Crystals of three elements: mean nearest-neighbour distance, density of states near the Fermi level and formation energy

For 8 crystals of three elements, mean nearest-neighbour distance, density of states near the Fermi level and formation energy were computed with MS2, using VASP 6.6.1, and are collected below.

```
crystal            mean nearest-neighbour distance (Å)  DOS within 0.2 eV of the Fermi level (states/eV per atom)  formation energy (eV/atom)
CoCuMo6 (Pm-3)                                    2.49                                                       1.21                        0.16
ThRu2Pb2 (I4/mmm)                                 2.78                                                       0.49                        0.11
ThCo2H2 (P6/mmm)                                  1.94                                                       0.65                       −0.25
ThCu2H2 (P6/mmm)                                  2.05                                                       0.47                       −0.26
ThPd2H2 (P6/mmm)                                  1.97                                                       0.43                       −0.49
Ta2AlC (P6_3/mmc)                                 2.34                                                       0.33                       −0.53
Ta3NbC4 (Cmmm)                                    2.22                                                       0.32                       −0.55
NbAl3Ni2 (P4/mmm)                                 2.53                                                       0.39                       −0.56
```

Looking down the formation energy column, the values run from −0.56 eV/atom for NbAl3Ni2 to 0.16 eV/atom for CoCuMo6. There is a general tendency for a higher density of states near the Fermi level to come with a higher formation energy. Not every pair follows the tendency. The density of states near the Fermi level of ThCo2H2 is higher than that of ThRu2Pb2 (0.65 states/eV per atom versus 0.49 states/eV per atom), while its formation energy of −0.25 eV/atom is lower than the 0.11 eV/atom of ThRu2Pb2.